Exercise: mean nearest-neighbour distance and band gap for films with (11-20) faces

Below are 8 films with (11-20) faces. For each one the mean nearest-neighbour distance and band gap were calculated with PBEsol, using VASP 6.6.1.

| crystal | crystal structure | film | mean nearest-neighbour distance (Å) | band gap (eV) |
|---|---|---|---|---|
| BeO(11-20) | wurtzite | 10.8 Å | 1.602 | 6.1 |
| SrPbF4(11-20) | R-3m | 4.1 Å | 2.326 | 5.2 |
| MgScGaO4(11-20) | R3m | 6.6 Å | 1.924 | 3.2 |
| MgO(11-20) | wurtzite | 16.5 Å | 1.953 | 3.2 |
| LaGaO3(11-20) | R-3c | 11.1 Å | 2.025 | 2.8 |
| Al4InSb5(11-20) | R3m | 8.8 Å | 2.677 | 0.7 |
| Bi(11-20) | R-3m | 9.1 Å | 3.027 | 0.0 |
| TiNbCN(11-20) | R3m | 7.6 Å | 2.061 | 0.0 |

- As a rule, the mean nearest-neighbour distance is smaller in the crystals whose band gap is larger. The rule is not strict.
- The trend has exceptions. One is SrPbF4(11-20). Its band gap is 5.2 eV, above the 2.8 eV of LaGaO3(11-20). But its mean nearest-neighbour distance, 2.326 Å, is larger than the 2.025 Å of LaGaO3(11-20).
- The mean nearest-neighbour distance ranges from 1.602 Å for BeO(11-20) to 3.027 Å for Bi(11-20).